# Table of densities of states near the Fermi level for crystals that contain germanium

What follows is a table of densities of states near the Fermi level for 8 crystals that contain germanium, computed with VASP 6.6.1 at the LDA level. The crystal structures used here had already been relaxed with PBEsol before these calculations were run. The mean atomic mass is included for reference and comes from the formula, not from the calculations.

```json
[
  {"crystal": "TiGe2", "structure": "Fddd", "mean atomic mass (u)": 64.4, "DOS within 0.2 eV of the Fermi level (states/eV per atom)": 0.359},
  {"crystal": "CaZn2Ge2", "structure": "P4/nmm", "mean atomic mass (u)": 63.2, "DOS within 0.2 eV of the Fermi level (states/eV per atom)": 0.197},
  {"crystal": "Ti3WSi2Ge2", "structure": "Pm", "mean atomic mass (u)": 66.1, "DOS within 0.2 eV of the Fermi level (states/eV per atom)": 0.543},
  {"crystal": "HfNiSi2Ge2", "structure": "C2", "mean atomic mass (u)": 73.1, "DOS within 0.2 eV of the Fermi level (states/eV per atom)": 0.495},
  {"crystal": "RuGe2", "structure": "fluorite", "mean atomic mass (u)": 82.1, "DOS within 0.2 eV of the Fermi level (states/eV per atom)": 0.802},
  {"crystal": "NiRuGe4", "structure": "R-3m", "mean atomic mass (u)": 75.0, "DOS within 0.2 eV of the Fermi level (states/eV per atom)": 0.497},
  {"crystal": "LiMgGa2Ge2", "structure": "P3m1", "mean atomic mass (u)": 52.7, "DOS within 0.2 eV of the Fermi level (states/eV per atom)": 0.292},
  {"crystal": "VPtSiGe", "structure": "Pm", "mean atomic mass (u)": 86.7, "DOS within 0.2 eV of the Fermi level (states/eV per atom)": 0.640}
]
```

- The mean atomic masses and densities of states near the Fermi level in the table broadly rise together, so that a crystal with a higher mean atomic mass usually also has a higher density of states near the Fermi level.
- Set against LiMgGa2Ge2, CaZn2Ge2 breaks the pattern: with 63.2 u its mean atomic mass is higher than the 52.7 u of LiMgGa2Ge2, but with 0.197 states/eV per atom its density of states near the Fermi level is lower than the 0.292 states/eV per atom of LiMgGa2Ge2.
- The density of states near the Fermi level ranges from 0.197 states/eV per atom for CaZn2Ge2 up to 0.802 states/eV per atom for RuGe2.